**Survey of maximum atomic spin moment and density of states near the Fermi level across point defects in crystals that contain oxygen**

The table below gives the maximum atomic spin moment and density of states near the Fermi level of 6 point defects in crystals that contain oxygen, calculated with LDA in CP2K. Structural relaxation was carried out separately, with r2SCAN, before the present calculations were run.

| crystal | crystal structure | defect | max. spin moment of an atom (μB) | DOS within 0.4 eV of the Fermi level (states/eV per atom) |
|---|---|---|---|---|
| ScMnAsO | P4/nmm | Mn vacancy, cell of 31 atoms | 3.437 | 0.585 |
| CrO2 | P4_2/mnm | Ga-doped, cell of 24 atoms | 2.172 | 0.376 |
| VO2 | rutile | 25% Se | 1.309 | 0.578 |
| VPbO3 | P4mm | 4.17% N | 1.052 | 0.385 |
| CaNi3O4 | Pm-3n | Ni vacancy, cell of 31 atoms | 0.000 | 0.621 |
| Cu4O3 | I4_1/amd | Cl-doped, cell of 28 atoms | 0.000 | 0.534 |

The maximum atomic spin moment and the density of states near the Fermi level do not appear to be related in any consistent way here.